**Calculated band gap, mean nearest-neighbour distance and ionisation energy for sheets that contain gallium**

Calculated values of band gap, mean nearest-neighbour distance and ionisation energy follow for 11 sheets that contain gallium. Method: r2SCAN+D3(BJ). Program: VASP.

```
crystal                        form  band gap (eV)  mean nearest-neighbour distance (Å)  ionisation energy (eV)
Ga2NiS4                single layer          1.161                               2.2593                     4.8
GaIn5Te3Se3            single layer          1.901                               2.6373                     5.8
Ga2In4TeSe5            single layer          1.522                               2.5824                     5.7
Ga2SeS                 single layer          2.680                               2.3933                     6.2
GaSe           parallel, Se over Se          2.215                               2.4439                     5.8
Ga3In3Se4S2            single layer          2.067                               2.4721                     6.2
Ga2Se5                 single layer          1.740                               2.4195                     5.6
GaIn5Se4S2                 2 layers          1.540                               2.5504                     6.0
GaInS3                     2 layers          2.501                               2.3282                     7.0
GaS          turned 180°, S over Ga          2.410                               2.3265                     6.2
GaTeCl                 single layer          2.716                               2.3257                     6.8
```

- The band gap ranges from 1.161 eV for Ga2NiS4 to 2.716 eV for GaTeCl.
- Crystals with a higher ionisation energy mostly have a larger band gap as well.
- The trend fails for GaIn5Se4S2 and GaIn5Te3Se3. Of the two, GaIn5Se4S2 has the higher ionisation energy, at 6.0 eV against 5.8 eV. Yet its band gap of 1.540 eV is smaller than the 1.901 eV of GaIn5Te3Se3.